## Work function, net spin moment per atom and density of states near the Fermi level, films with (010) faces

Calculated with PBEsol in VASP: work function, net spin moment per atom and density of states near the Fermi level for 9 films with (010) faces.

| crystal | crystal structure | film | work function (eV) | net moment per atom (μB) | DOS within 0.2 eV of the Fermi level (states/eV per atom) |
|---|---|---|---|---|---|
| Mn2Fe3Co5(010) | – | 10 Å, Mn at the surface | 4.89 | 2.254 | 1.0 |
| CoCu5Pt(010) | Cm | 3.9 Å | 4.71 | 0.291 | 0.8 |
| HfTaCrN3(010) | Imm2 | 8.7 Å | 3.08 | 0.284 | 0.3 |
| HfVO4(010) | Cmmm | 13.2 Å | 5.08 | 0.167 | 0.5 |
| MnFeCo2(010) | – | 8 Å, Mn at the surface | 4.90 | 2.282 | 1.0 |
| Al6CoNiRu4(010) | Cmmm | 12.4 Å | 4.87 | 0.000 | 0.7 |
| FeTe2(010) | Pnnm | 9.2 Å | 4.76 | 0.304 | 1.0 |
| Fe3Co5Cu2(010) | – | 10 Å, Cu at the surface | 4.87 | 1.644 | 1.0 |
| Zr2Ti2CrN5(010) | Immm | 4.4 Å | 2.86 | 0.244 | 0.5 |

The largest net spin moment per atom belongs to MnFeCo2(010) (2.282 μB), the smallest net spin moment per atom to Al6CoNiRu4(010) (0.000 μB). On the whole, density of states near the Fermi level follows net spin moment per atom: the larger the net spin moment per atom, the higher the density of states near the Fermi level, with exceptions. HfTaCrN3(010) and Al6CoNiRu4(010) go against this: HfTaCrN3(010) has the larger net spin moment per atom (0.284 μB against 0.000 μB) but the lower density of states near the Fermi level (0.3 states/eV per atom against 0.7 states/eV per atom).